The densities of states near the Fermi level shown for these 10 crystals that contain silver are calculated values, obtained with PBE in FLEUR. Before these calculations, the crystal structures were relaxed with r2SCAN. No calculation is behind the mean atomic mass. The formula of each crystal determines it.

<table>
<tr><th>crystal</th><th>mean atomic mass (u)</th><th>DOS within 0.2 eV of the Fermi level (states/eV per atom)</th></tr>
<tr><td>Ag2O3 (Pn-3m)</td><td>53</td><td>0.752</td></tr>
<tr><td>NaSc2AgTe2Se2 (P4/mmm)</td><td>79</td><td>0.264</td></tr>
<tr><td>AlCu3Ag4 (Pmm2)</td><td>81</td><td>0.291</td></tr>
<tr><td>Nb3AlAgMo3 (Pmm2)</td><td>88</td><td>1.086</td></tr>
<tr><td>NbAg (Pmma)</td><td>100</td><td>0.632</td></tr>
<tr><td>CuAg5Sn2 (Pmm2)</td><td>105</td><td>0.279</td></tr>
<tr><td>Ag3Sb (Pmm2)</td><td>111</td><td>0.297</td></tr>
<tr><td>InCu2AgAu2 (I4mm)</td><td>124</td><td>0.341</td></tr>
<tr><td>Ag2AuSb (P3m1)</td><td>134</td><td>0.334</td></tr>
<tr><td>AgAu3 (Pmmn)</td><td>175</td><td>0.341</td></tr>
</table>

In this table, density of states near the Fermi level and mean atomic mass show no clear relation. NaSc2AgTe2Se2 has the lowest density of states near the Fermi level in the set, 0.264 states/eV per atom, while that of Nb3AlAgMo3 is the highest, at 1.086 states/eV per atom. Some of the crystals in this list exist only on paper, and calculations of this kind do not reveal which of them can be made.